Calculated minimum direct gap, formation energy and effective electron mass, crystals of two elements

This entry records the minimum direct gap, formation energy and effective electron mass of 10 crystals of two elements. The values came from PBEsol calculations run in VASP 6.6.1.

| crystal | minimum direct gap (eV) | formation energy (eV/atom) | electron mass (mₑ) |
|---|---|---|---|
| BiF3 (Pnma) | 5.2 | -2.4573 | 1.176 |
| HfO2 (fluorite) | 3.7 | -3.6191 | 0.797 |
| CaC2 (P-1) | 2.3 | 0.0661 | 0.437 |
| KO (P-62m) | 2.2 | -1.1084 | 0.837 |
| Na2Te (antifluorite) | 2.0 | -0.8974 | 0.208 |
| CdP2 (I4_122) | 1.5 | -0.1052 | 0.294 |
| HgP2 (P4_32_12) | 1.2 | 0.0039 | 0.189 |
| WS3 (P4/ncc) | 0.9 | -0.3311 | 0.386 |
| CdSb2 (Pna2_1) | 0.6 | 0.0462 | 0.106 |
| Ba3Ge2 (P4_32_12) | 0.4 | -0.5926 | 0.652 |

The effective electron mass was largest for BiF3 (1.176 mₑ) and smallest for CdSb2 (0.106 mₑ). Crystals with a larger effective electron mass mostly had a lower formation energy. Against this tendency, the formation energy of CaC2 (0.0661 eV/atom) was higher than that of Na2Te (-0.8974 eV/atom), even though CaC2 had the larger effective electron mass (0.437 mₑ against 0.208 mₑ).